We begin with a table of 9 crystals of space group C2/m that contain germanium. It shows the volume per atom, lattice parameter c and density of each crystal, calculated in VASP with optB86b-vdW.

| crystal | volume per atom (Å³) | c (Å) | density (g/cm³) |
|---|---|---|---|
| GeSn | 23.488 | 6.046 | 6.764 |
| Si2Ge | 21.353 | 5.543 | 3.339 |
| Cd2Ge3 | 21.219 | 6.823 | 6.929 |
| Si3Ge | 21.071 | 6.761 | 3.091 |
| Mg2Ge3 | 19.596 | 8.122 | 4.516 |
| Zn2Ge3 | 18.160 | 6.452 | 6.376 |
| ReGe2 | 16.385 | 7.561 | 11.198 |
| Pt4SiGe | 16.200 | 7.335 | 15.051 |
| Pd4SiGe | 15.943 | 6.995 | 9.138 |

When we compare lattice parameter c and volume per atom, we find that they tend to move in opposite directions: a larger lattice parameter c mostly goes with a smaller volume per atom. The trend does not hold for Mg2Ge3 and Pd4SiGe. Although the lattice parameter c of Mg2Ge3 is larger (8.122 Å compared with 6.995 Å), its volume per atom of 19.596 Å³ is larger than the 15.943 Å³ of Pd4SiGe. One more exception can be observed. Here Cd2Ge3 shows a larger lattice parameter c than Zn2Ge3, with 6.823 Å against 6.452 Å, while the volume per atom of Cd2Ge3 (21.219 Å³) is larger than that of Zn2Ge3 (18.160 Å³).